The minimum direct gaps given here for 8 crystals of space group P4_2/mnm that contain oxygen came from r2SCAN calculations run in GPAW. Before these calculations, all structures were relaxed with PBEsol. Mean atomic masses were taken from the formulas, not from the calculations.

| crystal | minimum direct gap (eV) | mean atomic mass (u) |
|---|---|---|
| SnO2 | 1.704 | 50.2 |
| MgTa2O6 | 3.431 | 53.6 |
| Ta2ZnO6 | 3.435 | 58.1 |
| SiO2 | 6.441 | 20.0 |
| CaTa2O6 | 3.148 | 55.3 |
| MgAs2O6 | 1.258 | 30.0 |
| ZnO | 1.205 | 40.7 |
| TiO2 | 2.256 | 26.6 |

The table showed no evident trend linking the minimum direct gap to the mean atomic mass. The minimum direct gap ranged from 1.205 eV for ZnO to 6.441 eV for SiO2.